This table covers 8 crystals that contain aluminium. Listed are formation energy, maximum zone-centre phonon frequency without LO shift, mean nearest-neighbour distance and minimum optical phonon frequency, calculated at the PET-OMat-S level with UPET 0.3.1.

| crystal | structure | formation energy (eV/atom) | max. phonon at Γ, no LO shift (cm⁻¹) | mean nearest-neighbour distance (Å) | min. optical phonon at Γ (cm⁻¹) |
|---|---|---|---|---|---|
| Ti2AlRu | P4/mmm | -0.50 | 309.99 | 2.692 | 175.61 |
| VAlHN2 | P-6m2 | -0.43 | 1552.07 | 1.831 | 135.33 |
| TiNbAl3PtRu4 | Amm2 | -0.69 | 333.84 | 2.584 | 85.43 |
| TiAl2Ag | R3m | -0.07 | 316.90 | 2.809 | 70.32 |
| KSrAl2Au2 | Cm | -0.35 | 252.69 | 2.815 | 46.15 |
| AlGa2Bi3 | P6_3mc | 0.07 | 265.78 | 2.797 | 19.30 |
| TaAl6W | P-6m2 | -0.07 | 366.74 | 2.776 | -106.88 |
| AlGaTe3 | Imma | -0.17 | 301.55 | 2.698 | -144.46 |

Of all entries, AlGa2Bi3 shows the highest formation energy and TiNbAl3PtRu4 the lowest: 0.07 eV/atom against -0.69 eV/atom. Formation energy generally runs against minimum optical phonon frequency: crystals whose minimum optical phonon frequency is higher mostly have a lower formation energy. AlGa2Bi3 and AlGaTe3 do not fit this pattern. Minimum optical phonon frequency is higher for AlGa2Bi3 (19.30 cm⁻¹ against -144.46 cm⁻¹), while its formation energy is higher (0.07 eV/atom against -0.17 eV/atom).

A negative value in the phonon column marks an imaginary frequency. This means the structure does not hold in this form.